Using GPAW, I obtained the volume per atom and Young's modulus of 14 crystals that contain sulfur at the PBEsol level. These calculated values are listed in the table.

| crystal | structure | volume per atom (Å³) | Young's modulus (GPa) |
|---|---|---|---|
| Zn3HgSeS3 | P3m1 | 21.45 | 69 |
| ZnCdSeS | P3m1 | 23.37 | 58 |
| Zn2HgSe2S | I-4m2 | 23.26 | 62 |
| NbCu3S4 | P-43m | 20.07 | 69 |
| Cd2HgTe2S | P3m1 | 30.89 | 39 |
| LiAuS2 | Pnnm | 18.87 | 29 |
| CaYAsS | P4/mmm | 23.14 | 120 |
| Mg3TeSeS | Imm2 | 27.00 | 38 |
| Zn4TeSe2S | Pmm2 | 22.77 | 74 |
| Li4SeS | R-3m | 16.56 | 70 |
| Cs2S | P6_3/mmc | 36.39 | 20 |
| Cd2SeS | I-42d | 26.24 | 46 |
| Ga2CS | R3m | 16.26 | 137 |
| Cd2HgTeS2 | P3m1 | 27.74 | 40 |

Crystals with a larger volume per atom tend to have a lower Young's modulus, although the trend is not strict. This does not hold for ZnCdSeS and LiAuS2. Although ZnCdSeS has the larger volume per atom (23.37 Å³ against 18.87 Å³), its Young's modulus (58 GPa) is higher than that of LiAuS2 (29 GPa).

In this set, the volume per atom is largest for Cs2S and smallest for Ga2CS, at 36.39 Å³ and 16.26 Å³ respectively. A similar volume per atom does not imply a similar Young's modulus here. The volume per atom of ZnCdSeS is 23.37 Å³ and that of CaYAsS is 23.14 Å³, but their Young's moduli are 58 GPa and 120 GPa.